**Data set: Poisson's ratio and mean nearest-neighbour distance of crystals of three elements**

We calculate the Poisson's ratio and mean nearest-neighbour distance of 11 crystals of three elements with PET-MAD-S 1.6, running UPET 0.3.1, and collect the results in this table. We derive the mean atomic mass from the chemical formula, not from the calculations.

| crystal | structure | mean atomic mass (u) | Poisson's ratio | mean nearest-neighbour distance (Å) |
|---|---|---|---|---|
| Cs4PCl | P-6m2 | 99.7 | 0.3144 | 3.5320 |
| ScInN2 | C2/m | 46.9 | 0.2455 | 2.2620 |
| TlSbF8 | Amm2 | 47.8 | 0.3512 | 1.9880 |
| LuAlIn2 | P4/mmm | 107.9 | 0.2695 | 3.1043 |
| Sc2InN3 | P4/mmm | 41.1 | 0.2158 | 2.2447 |
| V2GaC | R-3m | 45.9 | 0.2187 | 2.1865 |
| TaMoSi2 | R-3m | 83.3 | 0.3284 | 2.5159 |
| In2Ag9Au | Cmmm | 116.5 | 0.3609 | 2.9250 |
| B6P5N | P31m | 19.5 | 0.1418 | 1.8064 |
| CaHgF4 | P4/mmm | 52.8 | 0.3469 | 2.3728 |
| Hg2SeS | P3m1 | 128.1 | 0.3712 | 2.5997 |

A higher mean atomic mass generally goes with a higher Poisson's ratio in this table. LuAlIn2 and TlSbF8 run against this tendency: LuAlIn2 has the higher mean atomic mass (107.9 u against 47.8 u), yet its Poisson's ratio is lower (0.2695 against 0.3512). Averaged over the 3 crystals that contain nitrogen, the Poisson's ratio comes to 0.2010. The other crystals give a mean of 0.3201.